Below: maximum gap near the Fermi level and maximum shift of a host atom for 10 point defects in crystals that contain nitrogen, as calculated with PBE in Quantum ESPRESSO.

```
crystal      crystal structure                                                    defect  max. gap near the Fermi level (eV)  max. shift of a host atom (Å)
Al6C3N2                   R-3m  N-on-Al antisite (next to 1 C and 3 N), cell of 33 atoms                                0.89                          0.436
SiGe5N8                     Pm                          H interstitial, cell of 29 atoms                                2.15                          0.309
ZnSiN2                    P3m1                N vacancy (next to 1 Si), cell of 35 atoms                                0.57                          0.269
Sc2Al3In3N8               Cmm2         In-on-Al antisite (site 1 of 2), cell of 32 atoms                                1.57                          0.214
Si3N4                   P6_3/m                              Si vacancy, cell of 27 atoms                                3.34                          0.202
Sc3In2N5                  C2/m       N vacancy (next to 4 In and 2 Sc), cell of 29 atoms                                0.60                          0.119
YSc4N5                    Immm                 N vacancy (site 1 of 3), cell of 29 atoms                                0.57                          0.116
YSc2InN4                 I-4m2                              In vacancy, cell of 31 atoms                                0.61                          0.115
LiPN2                    I-42d                               N vacancy, cell of 31 atoms                                1.46                          0.112
Ge3N4                   P6_3/m                 N vacancy (site 2 of 2), cell of 27 atoms                                1.29                          0.095
```

No clear relation between the maximum gap near the Fermi level and the maximum shift of a host atom was seen in this table. The maximum shift of a host atom was largest for the N-on-Al antisite in Al6C3N2 (0.436 Å) and smallest for the N vacancy in Ge3N4 (0.095 Å). For the 4 crystals that contain scandium, the mean maximum shift of a host atom came to 0.141 Å. For the remaining crystals it came to 0.237 Å.